### Calculated refractive indices of crystals of space group P-3m1 that contain oxygen

Calculated with r2SCAN in the unnamed plane-wave code, the refractive indices of 9 crystals of space group P-3m1 that contain oxygen are set out below. The mean atomic mass requires no calculation, being determined by the formula.

| crystal | long-wavelength refractive index | mean atomic mass (u) |
|---|---|---|
| Ca2ZnO3 | 1.981 | 32.26 |
| Y2CN2O2 | 1.949 | 35.69 |
| Ca2CdO3 | 1.998 | 40.09 |
| BaSrCa2Nb2O9 | 1.919 | 42.33 |
| Ba2SrCaNb2O9 | 2.040 | 48.81 |
| Ba3MgNb2O9 | 2.118 | 51.07 |
| Ba3CaNb2O9 | 2.100 | 52.12 |
| LaYO3 | 2.080 | 55.16 |
| Ba3SrNb2O9 | 2.056 | 55.29 |

At 2.118, the refractive index of Ba3MgNb2O9 is the highest in the table. The refractive index of BaSrCa2Nb2O9, at 1.919, is the lowest. There is a general tendency for a higher refractive index to be accompanied by a higher mean atomic mass.

Ba3MgNb2O9 is an exception: its refractive index is higher than that of Ba3SrNb2O9 (2.118 against 2.056), yet its mean atomic mass is lower (51.07 u against 55.29 u). In the series Ba3MgNb2O9 2.118, Ba3CaNb2O9 2.100, Ba3SrNb2O9 2.056, the refractive index falls at each step down the group.